For 10 crystals that contain oxygen, we calculated mean nearest-neighbour distance, density and net spin moment per atom with PBE as implemented in VASP 6.6.1, and the results are collected below. The mean atomic mass column is not a result of the calculations but follows from the formula.

```
crystal    structure  mean nearest-neighbour distance (Å)  mean atomic mass (u)  density (g/cm³)  net moment per atom (μB)
NiO             R-3m                                2.096                 37.35              6.7                      0.00
BaYCuAgO5       P4mm                                2.161                 53.07              6.3                      0.06
HfVO4        P-42_1m                                1.955                 48.90              7.2                      0.17
SrCaTaVO6       Pmmm                                2.142                 45.56              6.0                      0.20
CdNi2O4     I4_1/amd                                1.981                 41.97              6.2                      0.28
TaNbV2O8        C222                                1.990                 41.98              5.6                      0.32
Sr2NiIrO6       I4/m                                2.094                 52.21              7.0                      0.48
LaLu2FeO6       Amm2                                2.140                 64.07              7.9                      0.50
Pr2CuO4       I4/mmm                                2.189                 58.48              7.2                      0.51
CrBiO3           R32                                2.100                 61.79              7.8                      0.60
```

The net spin moment per atom and the mean atomic mass move in the same direction for most of these crystals, with a larger net spin moment per atom generally meaning a higher mean atomic mass. The tendency does not hold for TaNbV2O8 compared with BaYCuAgO5. Although the net spin moment per atom of TaNbV2O8 is larger, at 0.32 μB against 0.06 μB, its mean atomic mass of 41.98 u is lower than the 53.07 u of BaYCuAgO5. Looking at the net spin moment per atom, CrBiO3 sits at the top with 0.60 μB, while NiO is at the bottom with 0.00 μB.